# Results for crystals that contain gallium: density and mean nearest-neighbour distance

The table lists the density and mean nearest-neighbour distance of 19 crystals that contain gallium, calculated with PBEsol in VASP 6.6.1. Only the mean atomic mass is not a calculated value. It is derived from the formula.

| crystal | structure | density (g/cm³) | mean nearest-neighbour distance (Å) | mean atomic mass (u) |
|---|---|---|---|---|
| GaIn5As3N3 | P3m1 | 7.5 | 2.49 | 76 |
| Ga3SbP2 | I-4m2 | 4.8 | 2.42 | 65 |
| Al2Ga2AsN3 | Pm | 4.8 | 1.98 | 39 |
| Sc2AlGa2N5 | R3m | 5.5 | 2.13 | 33 |
| Ga4As3P | I-42m | 5.0 | 2.40 | 67 |
| YGa4InN6 | P3m1 | 6.0 | 1.98 | 47 |
| GaInCd3O6 | R3m | 6.5 | 2.14 | 56 |
| GaInSn4P2 | P-6m2 | 6.4 | 2.80 | 90 |
| AlGaHgS4 | P2 | 4.6 | 2.31 | 61 |
| GaRu2 | P6_3/mmc | 11.0 | 2.51 | 91 |
| AlGa2AsP2 | P3m1 | 4.0 | 2.37 | 51 |
| Ga3BN4 | P-43m | 5.9 | 1.75 | 35 |
| Ga5SbAs2P2 | R3m | 5.0 | 2.42 | 68 |
| ScGaP | P-62m | 4.8 | 2.61 | 49 |
| Na3Sc3Ga2N6 | P-6 | 3.9 | 2.01 | 31 |
| AlGaIn2N4 | Pm | 6.0 | 1.96 | 48 |
| Ga3In3As5N | Pm | 5.7 | 2.33 | 79 |
| Al3Ga2InAs6 | P1 | 4.6 | 2.46 | 65 |
| GaAlP2 | Pm | 3.2 | 2.36 | 40 |

- There is a general tendency for the mean atomic mass to be higher in crystals where the mean nearest-neighbour distance is larger.
- ScGaP goes against this tendency. Its mean nearest-neighbour distance is larger than that of Ga3In3As5N (2.61 Å against 2.33 Å), yet its mean atomic mass is lower (49 u against 79 u).
- With a mean nearest-neighbour distance of 2.33 Å for Ga3In3As5N and 2.36 Å for GaAlP2, the two are close in mean nearest-neighbour distance, yet their mean atomic masses differ clearly: 79 u against 40 u.